For 8 crystals of space group Pmm2, the Young's modulus, minimum direct gap, minimum optical phonon frequency and maximum zone-centre phonon frequency without LO shift were computed at the r2SCAN level with the unnamed code. The values are given in the table.

| crystal | Young's modulus (GPa) | minimum direct gap (eV) | min. optical phonon at Γ (cm⁻¹) | max. phonon at Γ, no LO shift (cm⁻¹) |
|---|---|---|---|---|
| Al5InP6 | 122.11 | 1.7 | 71.37 | 460 |
| Al5InAs6 | 105.36 | 1.6 | 55.20 | 383 |
| AlInAsP | 98.44 | 1.6 | 85.57 | 399 |
| Al2GaInSb4 | 75.73 | 0.9 | 47.00 | 319 |
| Si7Ge | 163.26 | 0.9 | 116.58 | 510 |
| AlGaSbP | 104.13 | 0.7 | 83.42 | 397 |
| TaGaCd2As4 | 49.63 | 0.5 | 38.50 | 259 |
| CdHgSeS | 40.52 | 0.3 | 26.26 | 249 |

The Young's modulus ranged from 40.52 GPa for CdHgSeS to 163.26 GPa for Si7Ge. The data showed a general tendency for the maximum zone-centre phonon frequency without LO shift to be higher where the Young's modulus was higher. One deviation concerned Al5InAs6 and AlInAsP. Although Al5InAs6 had the higher Young's modulus, with 105.36 GPa against 98.44 GPa, its maximum zone-centre phonon frequency without LO shift (383 cm⁻¹) was lower than that of AlInAsP (399 cm⁻¹).